A table of Young's modulus and volume per atom for crystals of four elements

Each row of the table is one of 16 crystals of four elements, and the columns give the Young's modulus and volume per atom. These numbers were not measured but calculated, with PET-MAD-S 1.6 in UPET 0.3.1.

```
crystal             Young's modulus (GPa)  volume per atom (Å³)
TaMo2CN2 (P-6m2)                      406                 10.47
ScAl2In3N6 (C2/m)                     323                 10.90
Si8GeSnC10 (P1)                       386                 11.02
Zr2TaNbN4 (P-6m2)                     430                 11.26
ZrTaNbN3 (C2/m)                       241                 11.27
Zr2HfW3N6 (P3)                        395                 11.68
Hf3TaNb2C6 (P-3m1)                    422                 11.74
Hf3NbC2N2 (Cm)                        374                 11.84
TiVSi2Ge2 (F222)                      260                 14.09
Al8Cu2PtIr (P422)                      82                 15.25
Al3Ga3AsP5 (Pmm2)                     116                 20.78
Cu2HgPbS4 (I-42m)                      56                 22.19
TiSn3TeS7 (R3m)                        65                 24.14
Al4Sb2AsP (P-42m)                      86                 25.42
KPb2PCl2 (P-6m2)                       37                 28.95
Sr4Al3InSn4 (P3m1)                     64                 29.65
```

As a rule, crystals with a higher Young's modulus have a smaller volume per atom, though the rule does not hold in every case. One exception is given by Hf3TaNb2C6 and ScAl2In3N6, with values of Young's modulus of 422 GPa and 323 GPa and values of volume per atom of 11.74 Å³ and 10.90 Å³. Here the crystal with the higher Young's modulus, Hf3TaNb2C6, has the larger volume per atom. The 3 crystals that contain phosphorus have a mean volume per atom of 25.05 Å³, while the rest have a mean of 15.04 Å³.